We calculated the change in volume per atom, substitution energy and distance to the site's neighbours of 10 point defects in crystals that contain aluminium with PET-OMat-S, using UPET 0.3.1. The results are given in the table.

```
crystal	crystal structure	defect	change in volume (%)	substitution energy (eV)	mean distance to neighbours (Å)
ZnAl6	R-3m	Fe-doped, cell of 28 atoms	-2.706	-0.203	2.7601
AlIn2Sb3	P3m1	Mg-doped, cell of 36 atoms	-0.457	-0.014	2.8010
AlGaIn2Sb4	R3m	Zn-doped, cell of 32 atoms	-0.429	0.213	2.6907
AlBN2	P3m1	Si-doped, −2% biaxial strain in the (0001) plane, cell of 32 atoms	-0.400	0.489	1.7354
Ti4AlSbC2	P-6m2	Ga-doped, cell of 32 atoms	-0.130	-0.210	3.0297
Al5CuW2	Cmmm	Li-doped, +1.6% biaxial strain in the (110) plane, cell of 32 atoms	0.064	0.150	2.7433
Li2AlGaO4	C2/m	Zn-doped, cell of 32 atoms	0.678	2.718	2.0888
CsAl3	I-4m2	Cd-doped, cell of 24 atoms	1.109	0.009	2.7238
Al3NiCu	P3m1	Ag-doped, cell of 30 atoms	2.388	1.946	2.6723
Al2O3	R-3	Sn-doped, cell of 40 atoms	2.655	6.199	2.0645
```

The distance to the site's neighbours ranges from 1.7354 Å for Si-doped AlBN2 to 3.0297 Å for Ga-doped Ti4AlSbC2. Crystals with a larger distance to the site's neighbours mostly have a lower substitution energy.

An exception is Zn-doped Li2AlGaO4. Its distance to the site's neighbours is larger than that of Si-doped AlBN2 (2.0888 Å against 1.7354 Å), but its substitution energy is higher: 2.718 eV against 0.489 eV. Crystals that contain antimony (3 of them) have a mean distance to the site's neighbours of 2.8405 Å, compared with 2.3983 Å for the others. Zn-doped Li2AlGaO4 and Sn-doped Al2O3 are close in distance to the site's neighbours (2.0888 Å, 2.0645 Å) but not in substitution energy (2.718 eV, 6.199 eV). Each defect is neutral, and its energy is for atoms exchanged with the pure elements.